This table gives the minimum optical phonon frequency, elastic constant C13 and Poisson's ratio of 13 crystals of space group P-6m2. Every value was computed with PET-OMat-S using UPET 0.3.1.

| crystal | min. optical phonon at Γ (cm⁻¹) | C13 (GPa) | Poisson's ratio |
|---|---|---|---|
| Rb2HfCdTe4 | 20.42 | 6.79 | 0.382 |
| HfCrN2 | 185.86 | 192.73 | 0.273 |
| KHgCO3F | -246.18 | 35.14 | 0.360 |
| Hf6VSiC4 | 42.07 | 93.31 | 0.232 |
| InNi3Bi | 67.28 | 54.32 | 0.349 |
| La2Co2I | 52.55 | 21.49 | 0.290 |
| Co3Ag | 60.10 | 87.05 | 0.336 |
| WMoSb2 | 140.45 | 128.19 | 0.283 |
| Al9CdCoMo | -63.49 | 60.63 | 0.370 |
| ZnNi4Pb | -67.99 | 64.37 | 0.406 |
| Ti2Ta2VN5 | 77.57 | 129.51 | 0.224 |
| Zr2NCl | 114.72 | 29.78 | 0.216 |
| Ti2SiGe | 178.12 | 106.18 | 0.334 |

Crystals with a higher Poisson's ratio mostly have a lower minimum optical phonon frequency, though there are exceptions. For Ti2SiGe (Poisson's ratio 0.334, minimum optical phonon frequency 178.12 cm⁻¹) and Hf6VSiC4 (Poisson's ratio 0.232, minimum optical phonon frequency 42.07 cm⁻¹), the tendency fails: the higher Poisson's ratio belongs to Ti2SiGe, yet its minimum optical phonon frequency is higher. Also against the trend: HfCrN2 has a higher Poisson's ratio than Zr2NCl (0.273 vs. 0.216) but a higher minimum optical phonon frequency (185.86 cm⁻¹ vs. 114.72 cm⁻¹). Of the entries, 3 contain nitrogen. Their mean minimum optical phonon frequency is 126.05 cm⁻¹, against 18.33 cm⁻¹ for the remainder.

Negative entries in the phonon table denote imaginary frequencies, which indicate that the structure is not stable in this form.